Here we compare 7 crystals of space group P2/m in terms of their density, formation energy, band gap and mean nearest-neighbour distance. The values were computed with r2SCAN+D3(BJ)-ATM, using the unnamed plane-wave code.

```
crystal    density (g/cm³)  formation energy (eV/atom)  band gap (eV)  mean nearest-neighbour distance (Å)
Ta5Nb                 15.4                       0.004            0.0                                 2.84
TaSnS4                 5.3                      -0.878            0.0                                 2.49
NbSnS4                 4.3                      -0.852            0.0                                 2.50
TaSbBr8                4.9                      -1.010            0.5                                 2.56
TaAsBr8                4.9                      -0.913            0.6                                 2.51
ZrPtSe2S2              6.2                      -1.027            0.7                                 2.49
ZrHfS4                 4.8                      -1.882            1.3                                 2.55
```

The formation energy does not follow the mean nearest-neighbour distance in any recognisable way across this set. TaSbBr8 and ZrHfS4 have almost equal mean nearest-neighbour distance, 2.56 Å and 2.55 Å, yet their formation energy is quite different: -1.010 eV/atom for the first and -1.882 eV/atom for the second.